Results for crystals that contain tin: mean nearest-neighbour distances

This page gives calculated mean nearest-neighbour distances for 8 crystals that contain tin. The calculations were done in UPET at the PET-OMAD-S level. The mean atomic mass column is taken from the formula rather than from the calculations.

```
crystal    structure  mean nearest-neighbour distance (Å)  mean atomic mass (u)
YPt2Sn       Heusler                                2.912                 149.4
Ge2SnPb         Pmm2                                2.615                 117.8
Pd3Sn          P-6m2                                2.688                 109.5
GeSn3             Cc                                2.665                 107.2
TiFe2Sn      Heusler                                2.581                  69.6
Ge3SnC4           Pm                                1.794                  48.1
Ca2SiSnP4        I-4                                2.420                  43.9
SnSiO4          Pmmm                                1.877                  35.1
```

On the whole, the mean nearest-neighbour distance and the mean atomic mass go up together: a larger mean nearest-neighbour distance tends to come with a higher mean atomic mass. Pd3Sn and Ge2SnPb do not follow this. The mean nearest-neighbour distance of Pd3Sn is larger (2.688 Å versus 2.615 Å), but its mean atomic mass of 109.5 u is lower than the 117.8 u of Ge2SnPb.